I used SevenNet with SevenNet-l3i5 to calculate the formation energy, density and volume per atom of 11 crystals that contain bismuth, and the table lists the results. I obtained the mean atomic mass from the formula, not from the calculations.

```
crystal      structure  formation energy (eV/atom)  mean atomic mass (u)  density (g/cm³)  volume per atom (Å³)
LaTi2BiO6           Cm                     −2.6315                 53.96            7.022                 12.76
Cs2TlBiF6        Fm-3m                     −2.5148                 79.32            5.336                 24.68
LaAl2BiO6        P-3m1                     −2.5082                 49.78            6.142                 13.46
Sr2RuBiO6         C2/m                     −1.8137                 58.13            6.545                 14.75
NaNbBi2O6         P4mm                     −1.6795                 62.98            6.864                 15.24
Mg2BiSb3O12       Cmm2                     −1.6212                 45.27            6.231                 12.06
GaBiO3             R3c                     −1.4991                 65.34            8.653                 12.54
NaBiO2            R-3m                     −1.3138                 65.99            7.090                 15.46
BiAsO4          I4_1/a                     −1.2974                 57.98            7.346                 13.11
La2BiN          P4/nmm                     −1.2926                125.20            7.455                 27.89
MgSnBi2            R3m                      0.0191                140.24            5.852                 39.79
```

The volume per atom ranges from 12.06 Å³ for Mg2BiSb3O12 to 39.79 Å³ for MgSnBi2. The table shows a general trend of larger volumes per atom in crystals with higher mean atomic masses. GaBiO3 does not fit this tendency: its mean atomic mass is higher than that of LaAl2BiO6 (65.34 u against 49.78 u), yet its volume per atom is smaller (12.54 Å³ against 13.46 Å³). Crystals that contain oxygen, of which there are 8, average 13.67 Å³ in volume per atom, while the others average 30.79 Å³.